We calculated the mean nearest-neighbour distance and band gap of 18 crystals of space group C2/m that contain germanium with LDA in VASP, and the results are listed below. The mean atomic mass is fixed by the formula, so it is not a calculated result like the rest.

| crystal | mean atomic mass (u) | mean nearest-neighbour distance (Å) | band gap (eV) |
|---|---|---|---|
| HfGe3O8 | 43.7 | 1.90 | 2.19 |
| Ge5Sn2S7 | 58.9 | 2.61 | 0.00 |
| Ge5Sn2Se7 | 82.4 | 2.74 | 0.00 |
| Hf2SiGeO8 | 48.8 | 1.86 | 1.60 |
| Si3Ge | 39.2 | 2.35 | 0.40 |
| Si4Ge | 37.0 | 2.35 | 0.42 |
| WMoSi2Ge2 | 80.2 | 2.61 | 0.00 |
| CoGeTe2 | 96.7 | 2.65 | 0.00 |
| Si3GeO8 | 23.7 | 1.77 | 4.12 |
| W3Si4Ge2 | 89.9 | 2.59 | 0.00 |
| SiGe3 | 61.5 | 2.40 | 0.31 |
| GeSn3Se2S6 | 64.9 | 2.50 | 0.16 |
| SiGePb2O8 | 53.6 | 1.87 | 0.17 |
| SiGeSn2O8 | 38.8 | 1.85 | 1.69 |
| Ge5Sn2Te7 | 106.7 | 2.94 | 0.00 |
| Zr2SiGeO8 | 34.3 | 1.86 | 1.29 |
| Si5Ge | 35.5 | 2.34 | 0.26 |
| Ge3Sn | 84.1 | 2.49 | 0.00 |

As a rule of thumb, the band gap tends to be smaller where the mean nearest-neighbour distance is larger. There are exceptions. Si4Ge goes against this: its mean nearest-neighbour distance is larger than that of SiGePb2O8 (2.35 Å against 1.87 Å), yet its band gap is larger (0.42 eV against 0.17 eV). Comparing HfGe3O8 with Zr2SiGeO8 gives a further exception. Although HfGe3O8 has the larger mean nearest-neighbour distance of the two (1.90 Å versus 1.86 Å), its band gap is larger: 2.19 eV for HfGe3O8 and 1.29 eV for Zr2SiGeO8.

Calculations of this kind do not tell us whether all of these crystals can actually be made. Some of them exist only on paper.